This table gives the volume per atom, net spin moment per atom and density of 12 crystals of space group I4/mmm. The figures were calculated, using PBE within the unnamed code. The mean atomic mass is simply read off from the formula of each crystal, not obtained from the calculations.

\begin{tabular}{lrrrr}
\hline
crystal & mean atomic mass (u) & volume per atom (Å³) & net moment per atom (μB) & density (g/cm³) \\
\hline
Na2Li4MnCl8 & 27.5 & 20.7 & 0.33 & 2.201 \\
Ba2CuI2Cl4 & 81.5 & 35.0 & 0.05 & 3.872 \\
TiAl2Co & 40.2 & 13.9 & 0.33 & 4.790 \\
BaMnSb2 & 108.9 & 30.5 & 0.00 & 5.930 \\
Fe14CoNiN4 & 47.8 & 10.8 & 1.83 & 7.367 \\
Nd2FeO4 & 58.3 & 13.0 & 1.36 & 7.472 \\
CeCu2Ge2 & 82.5 & 17.7 & 0.12 & 7.734 \\
GdNi2Ge2 & 84.0 & 16.5 & 1.44 & 8.440 \\
FeCo2 & 57.9 & 11.2 & 1.92 & 8.573 \\
Fe2CoPd & 69.3 & 12.7 & 1.85 & 9.084 \\
Tl2FePb2O6 & 88.6 & 15.3 & 0.32 & 9.634 \\
Co2NiCu11Pt2 & 79.1 & 12.3 & 0.24 & 10.668 \\
\hline
\end{tabular}

- The net spin moment per atom ranges from 0.00 μB for BaMnSb2 up to 1.92 μB for FeCo2.
- As a general trend, a crystal with a larger volume per atom tends to have a smaller net spin moment per atom.
- Compare GdNi2Ge2 with Co2NiCu11Pt2. The volume per atom is 16.5 Å³ for GdNi2Ge2 and 12.3 Å³ for Co2NiCu11Pt2, so GdNi2Ge2 has the larger volume per atom, but its net spin moment per atom is larger: 1.44 μB against 0.24 μB.
- The mean net spin moment per atom is 1.46 μB among the 5 crystals that contain iron and 0.36 μB among those that do not.